### Computed volume per atom and minimum direct gap across crystals that contain phosphorus

Calculations with r2SCAN+D3(BJ), carried out in GPAW, give the volume per atom and minimum direct gap of the 9 crystals that contain phosphorus listed below. As for the mean atomic mass, it follows from the formula rather than from the calculations.

```
crystal  structure  mean atomic mass (u)  volume per atom (Å³)  minimum direct gap (eV)
B6PN5        P-6m2                  13.8                10.167                      0.2
GaInSbP       P3m1                  84.3                26.797                      0.4
In3As2P       Imm2                  87.5                27.034                      0.5
GePBr       P6_3mc                  61.2                23.272                      1.1
CaCd2P2      P-3m1                  65.4                21.978                      1.4
Al6AsP5      P-4m2                  32.6                20.705                      1.8
Al3As2P      I-4m2                  43.6                21.845                      2.2
Al2AsP        P3m1                  40.0                21.462                      2.5
PBr3          P6_3                  67.7                33.445                      3.4
```

Among these crystals, the largest volume per atom belongs to PBr3 (33.445 Å³) and the smallest volume per atom to B6PN5 (10.167 Å³). A tendency can be seen for the mean atomic mass to be higher in crystals whose volume per atom is larger. Against this trend, GePBr has a larger volume per atom than CaCd2P2 (23.272 Å³ and 21.978 Å³), but a mean atomic mass that is lower, 61.2 u as opposed to 65.4 u.